### Computed band gap on the k-point mesh and net spin moment per atom for a set of crystals of space group P-6 that contain oxygen

For 11 crystals of space group P-6 that contain oxygen, the band gap on the k-point mesh and net spin moment per atom were calculated with r2SCAN, using VASP. The results are given in the table below. The structures used here come from an earlier relaxation with PBE+U. A gap below 0.1 eV counts as zero.

```
crystal       gap on the k-point mesh (eV)  net moment per atom (μB)
LiMnBO3                               2.48                     0.278
BaCrInO4                              2.05                     0.143
BaSr2Cr6O12                           1.27                     0.857
BaCr6Cd2O12                           1.25                     0.856
BaCa2Fe6O12                           1.12                     0.000
SrCa2Fe6O12                           1.09                     0.000
SrInCoO4                              0.79                     0.191
BaCa2Co6O12                           0.69                     0.000
BaCa2V6O12                            0.58                     0.001
Ba2Mn5Ge3O18                          0.45                     0.536
BaSr2Ni6O12                           0.00                     0.286
```

Of the crystals in the table, LiMnBO3 has the largest band gap on the k-point mesh, at 2.48 eV, and BaSr2Ni6O12 has the smallest, at 0.00 eV. In this table, the band gap on the k-point mesh and the net spin moment per atom show no clear relation to each other. Splitting the table by whether the crystals contain chromium gives 3 crystals with a mean band gap on the k-point mesh of 1.52 eV, and a mean of 0.90 eV for the rest.